Calculated densities of states near the Fermi level of crystals of space group I-4m2

Using PBE in VASP 6.6.1, densities of states near the Fermi level were calculated for 8 crystals of space group I-4m2, and the table gives the results. The mean atomic mass is not a result of the calculations but follows directly from the formula.

| crystal | mean atomic mass (u) | DOS within 0.2 eV of the Fermi level (states/eV per atom) |
|---|---|---|
| W4BTe | 145.6 | 1.06 |
| GaSi | 48.9 | 0.44 |
| SiGe | 50.4 | 0.37 |
| SrZnPdSn2 | 99.4 | 0.37 |
| SrMgTa2N4 | 66.2 | 0.35 |
| BaMgTa2N4 | 72.4 | 0.33 |
| In3SbN2 | 82.4 | 0.32 |
| CaMgTa2N4 | 60.3 | 0.28 |

Here, knowing the density of states near the Fermi level of a crystal says little about its mean atomic mass.